### Density, density of states near the Fermi level and mean nearest-neighbour distance for a set of crystals of space group Imm2

Calculations with PBEsol in VASP provide the density, density of states near the Fermi level and mean nearest-neighbour distance of the 12 crystals of space group Imm2 shown in the table below.

```
crystal	density (g/cm³)	DOS within 0.2 eV of the Fermi level (states/eV per atom)	mean nearest-neighbour distance (Å)
Al2B3Sb5	5.3	0.046	2.3482
ZnSn2SeS2	4.7	0.156	2.4682
Ga2SbAsP2	4.9	0.159	2.4430
Ge4Sn2Pb3C	7.0	0.182	2.5754
TaSi4C5	5.3	0.190	1.9022
TiMoP2	5.9	0.215	2.4430
SrSn2PbSe6	6.0	0.267	2.7642
Zr2HfCN2	9.3	0.278	2.2741
GeSn4C	6.0	0.282	2.4822
Zr4HfCN4	8.5	0.310	2.2660
SrZrFe2O6	6.0	0.530	1.9843
CoPt	16.3	1.084	2.5722
```

Of the crystals listed, CoPt has the highest density, at 16.3 g/cm³, and ZnSn2SeS2 the lowest density, at 4.7 g/cm³. The table shows a broad tendency for the density of states near the Fermi level to follow the density: where the density is higher, the density of states near the Fermi level is usually higher too. Zr2HfCN2 departs from this trend. Its density is higher than that of SrZrFe2O6 (9.3 g/cm³ against 6.0 g/cm³), yet its density of states near the Fermi level is lower (0.278 states/eV per atom against 0.530 states/eV per atom).